**Distance to the site's neighbours, density of states near the Fermi level and change in volume per atom across a set of point defects in crystals that contain lead**

The table below collects the distance to the site's neighbours, density of states near the Fermi level and change in volume per atom of 10 point defects in crystals that contain lead, all of them calculated with PBEsol in Quantum ESPRESSO.

| crystal | crystal structure | defect | mean distance to neighbours (Å) | DOS within 0.4 eV of the Fermi level (states/eV per atom) | change in volume (%) |
|---|---|---|---|---|---|
| Ge3Pb | P6_3mc | Sb-doped, cell of 32 atoms | 2.67 | 0.227 | -0.19 |
| Pt2SnPb7 | Cm | 14.3% Sb | 3.41 | 0.499 | -1.08 |
| Ti3Pb | P6_3/mmc | 25% Mg, +1.2% biaxial strain in the (0001) plane | 2.96 | 1.248 | -0.24 |
| Ba5Al5Pb | P-6m2 | In-doped, cell of 33 atoms | 2.83 | 0.503 | 0.68 |
| Zr5Pb3 | P6_3/mcm | 10% Hf | 2.97 | 0.718 | -0.31 |
| TiNbPb2O6 | P4/mmm | 16.7% N | 2.07 | 0.001 | 2.93 |
| NaPb3 | Cu3Au type | 16.7% In | 3.40 | 0.442 | -2.12 |
| Si3Pb | R3m | 16.7% As | 2.65 | 0.387 | 2.75 |
| Ti2Pb2P3F3 | Pmmm | C-doped, cell of 30 atoms | 1.97 | 0.405 | -1.98 |
| Ge2PbC3 | P3m1 | P-doped, cell of 24 atoms | 1.87 | 0.205 | -3.74 |

No clear connection between the change in volume per atom and the density of states near the Fermi level can be made out in this table.